**The electron affinity, minimum direct gap and ionisation energy of films with (100) faces**

Calculations with r2SCAN in GPAW supplied the electron affinity, minimum direct gap and ionisation energy of the 8 films with (100) faces shown in the table.

| crystal | crystal structure | film | electron affinity (eV) | minimum direct gap (eV) | ionisation energy (eV) |
|---|---|---|---|---|---|
| Si3Ge(100) | Pmn2_1 | 3.9 Å, H-capped | 2.54 | 3.565 | 5.756 |
| HfTiO4(100) | Pmma | 7.8 Å | 4.23 | 3.249 | 7.043 |
| SiGe(100) | Ama2 | 5.9 Å, H-capped | 3.15 | 1.700 | 4.854 |
| Ge(100) | P4_32_12 | 11.9 Å, H-capped | 3.76 | 1.323 | 5.083 |
| HfO2(100) | I4_1/amd | 4.0 Å | 2.58 | 5.067 | 7.410 |
| SiGeO4(100) | P2_1 | 4.3 Å | 3.80 | 5.028 | 8.741 |
| CsCSN(100) | Pnma | 4.0 Å | 1.12 | 4.956 | 6.072 |
| Ga3Sb2As(100) | I-4m2 | 8.5 Å | 4.08 | 0.726 | 4.805 |

Crystals with a higher ionisation energy generally have a larger minimum direct gap as well. Take HfTiO4(100) and Si3Ge(100). The ionisation energy of HfTiO4(100) is higher, 7.043 eV against 5.756 eV, but its minimum direct gap, 3.249 eV, is smaller than that of Si3Ge(100), 3.565 eV. Of the entries, 3 contain oxygen. Their minimum direct gap averages 4.448 eV, against 2.454 eV for the others.